We list below the transverse speed of sound, bulk modulus and elastic constant C44 of 9 crystals that contain germanium. None of these numbers is measured: all come from MACE-MPA-0+D3(BJ) calculations run in MACE 0.3.16.

```
crystal                transverse speed of sound (km/s)  bulk modulus (GPa)  C44 (GPa)
Cs2GeI6 (Fm-3m)                                    0.87               12.07       6.49
SiGeO4 (I-4)                                       2.80               26.34      21.75
SiGeO4 (F-43m)                                     4.19              130.29      64.07
Sr3HfGeO7 (I4mm)                                   3.63              140.65      74.08
ZrNiGe (half-Heusler)                              3.21              162.90      80.58
HfCd2GeO6 (R3)                                     3.19              170.65      82.92
HfMnIrGe (F-43m)                                   1.51              192.64      78.13
Zn4SiGeSn2O12 (R3)                                 3.82              202.10      87.98
TiMnIrGe (F-43m)                                   2.77              211.67     119.63
```

- For these crystals, the elastic constant C44 does not rise or fall in any regular way with the transverse speed of sound.
- The transverse speed of sound is highest for SiGeO4 (F-43m), at 4.19 km/s, and lowest for Cs2GeI6, at 0.87 km/s.
- SiGeO4 (I-4) and TiMnIrGe have nearly the same transverse speed of sound, 2.80 km/s and 2.77 km/s, but clearly different elastic constants C44: 21.75 GPa and 119.63 GPa.